Using GPAW with WC, the densities of states near the Fermi level were computed for 13 crystals of space group R-3m. The table below summarises the results. The structures used here had previously been relaxed with PBEsol. The mean atomic mass was determined from the chemical formula and not from the calculations.

```
crystal,mean atomic mass (u),DOS within 0.2 eV of the Fermi level (states/eV per atom)
CaSi2,32.1,0.287
Li3In2,50.1,0.208
InCu3O2,56.2,0.074
Mg6BiAs3,58.0,0.130
NiPtSi4,61.0,0.328
Sr2N,63.1,0.322
TiTaC2,63.2,0.295
ZrHfN2,74.4,0.310
Zn2AsI,83.1,0.253
Rb3Lu2P3,87.4,0.433
MnZnTe2,93.9,0.500
Ba2N,96.2,0.668
AlNi2PtIr4,138.5,1.306
```

Of the crystals in the table, AlNi2PtIr4 had the highest density of states near the Fermi level, at 1.306 states/eV per atom, and InCu3O2 the lowest, at 0.074 states/eV per atom. On the whole, where the mean atomic mass was higher, the density of states near the Fermi level was higher too. Compared with NiPtSi4, Zn2AsI had a higher mean atomic mass, 83.1 u against 61.0 u, and yet a lower density of states near the Fermi level, 0.253 states/eV per atom against 0.328 states/eV per atom, contrary to the tendency.